Results for crystals of two elements: Fermi velocity and density of states near the Fermi level

Using GPAW 26.7.0 with SCAN, I obtained the Fermi velocity and density of states near the Fermi level of 12 crystals of two elements, listed in the table below. I took the geometries from a prior relaxation with r2SCAN. I derived the mean atomic mass from the chemical formula, not from the calculations.

\begin{tabular}{lrrr}
\hline
crystal & mean Fermi velocity (×10⁵ m/s) & mean atomic mass (u) & DOS within 0.2 eV of the Fermi level (states/eV per atom) \\
\hline
NbC (WC type) & 3.683 & 52.46 & 0.8 \\
LaB2 (I4/mmm) & 5.610 & 53.51 & 0.5 \\
AlPd (R-3m) & 10.158 & 66.70 & 0.3 \\
Al2Pt (P4/mmm) & 8.501 & 83.01 & 0.4 \\
TiSb (P6\_3/mmc) & 2.122 & 84.81 & 1.4 \\
MgIn3 (Cu3Au type) & 13.549 & 92.19 & 0.3 \\
TaC (rock salt) & 9.956 & 96.48 & 0.3 \\
TaP (rock salt) & 7.666 & 105.96 & 0.7 \\
WMo3 (P2/m) & 7.915 & 117.92 & 0.5 \\
TaAs (rock salt) & 6.522 & 127.94 & 0.8 \\
SiPb3 (R3m) & 6.724 & 162.42 & 0.2 \\
PtW (Pmma) & 4.769 & 189.46 & 0.5 \\
\hline
\end{tabular}

The Fermi velocity ranges from 2.122 ×10⁵ m/s for TiSb to 13.549 ×10⁵ m/s for MgIn3. The Fermi velocity and the density of states near the Fermi level mostly move in opposite directions in this table: a higher Fermi velocity usually goes with a lower density of states near the Fermi level. This does not hold for Al2Pt and SiPb3. Although the Fermi velocity of Al2Pt is higher (8.501 ×10⁵ m/s compared with 6.724 ×10⁵ m/s), its density of states near the Fermi level of 0.4 states/eV per atom is higher than the 0.2 states/eV per atom of SiPb3.